Mean nearest-neighbour distance and surface energy of films that contain oxygen

The table lists the mean nearest-neighbour distance and surface energy of 20 films that contain oxygen. All values were calculated with PET-OMat-S in UPET.

```
crystal	crystal structure	film	mean nearest-neighbour distance (Å)	surface energy (J/m²)
YNbO4(010)	Imm2	13.2 Å	1.9562	0.754
Ag4WO4(001)	I4/mmm	9.7 Å	2.1250	0.257
TiNbO4(100)	Cmmm	9.9 Å	1.9442	0.778
MgSiO3(001)	C2/c	4.9 Å	1.7084	1.034
MgO(110)	rock salt	11.9 Å	2.0710	2.160
Nb2Cu3O8(010)	P-1	14.4 Å	1.8942	1.808
VO2(001)	rutile	4.2 Å	1.8247	1.670
IrWO5(010)	Amm2	3.9 Å	1.8910	0.524
CrO2(100)	P4_2/mnm	6.7 Å	1.8685	1.232
LaLuO3(001)	Pnma	8.7 Å	2.2061	1.114
ZrHfO4(100)	Pmmn	5.4 Å	2.0633	1.680
TiVO4(010)	Cmmm	6.5 Å	1.8648	0.360
MnO(110)	rock salt	9.4 Å	2.1569	1.350
CuO(101)	P4_2/mmc	7.5 Å	1.8767	0.665
AlGaO3(0001)	R-3	8.8 Å	1.8736	0.918
SiGeO4(100)	Cmmm	12.1 Å	1.7828	1.002
Ba2ZnMoO6(110)	Fm-3m	5.8 Å	2.0707	0.638
PbO2(100)	rutile	12.5 Å	2.1837	0.686
ZrO2(100)	P4_2/nmc	3.6 Å	1.9997	0.810
ZnCdO2(11-20)	R3m	5.0 Å	1.9748	0.698
```

In this set, the mean nearest-neighbour distance did not follow the surface energy in any clear way. The mean nearest-neighbour distance was largest for LaLuO3(001) and smallest for MgSiO3(001), with values of 2.2061 Å and 1.7084 Å.